# Mean nearest-neighbour distance, effective hole mass and band gap for crystals that contain strontium, as calculated

Here we collect 8 crystals that contain strontium together with their mean nearest-neighbour distance, effective hole mass and band gap. Every value was calculated with r2SCAN, using VASP.

| crystal | structure | mean nearest-neighbour distance (Å) | hole mass (mₑ) | band gap (eV) |
|---|---|---|---|---|
| SrCO3 | R-3c | 1.5382 | 2.7 | 5.3 |
| Sr4ZrTi3O12 | Pmmm | 2.1123 | 1.3 | 2.5 |
| Sr3HfSn2O9 | P4/mmm | 2.2032 | 1.7 | 2.7 |
| Ba3SrNb2O9 | P6_3/mmc | 2.1584 | 2.5 | 3.9 |
| Sr3Mn2O8 | R-3m | 1.8712 | 2.2 | 1.6 |
| Sr4Se3S | Pm-3m | 3.1112 | 0.5 | 2.7 |
| BaSrO4 | P4/mmm | 1.8770 | 2.7 | 3.1 |
| BaSrCd4As4 | P-3m1 | 2.8465 | 0.1 | 0.7 |

Crystals with a larger band gap mostly have a larger effective hole mass as well. One exception: Sr4Se3S has a larger band gap than Sr3Mn2O8 (2.7 eV against 1.6 eV), while its effective hole mass is smaller (0.5 mₑ against 2.2 mₑ). Of all the crystals in the table, SrCO3 has the largest band gap, 5.3 eV, and BaSrCd4As4 the smallest, 0.7 eV.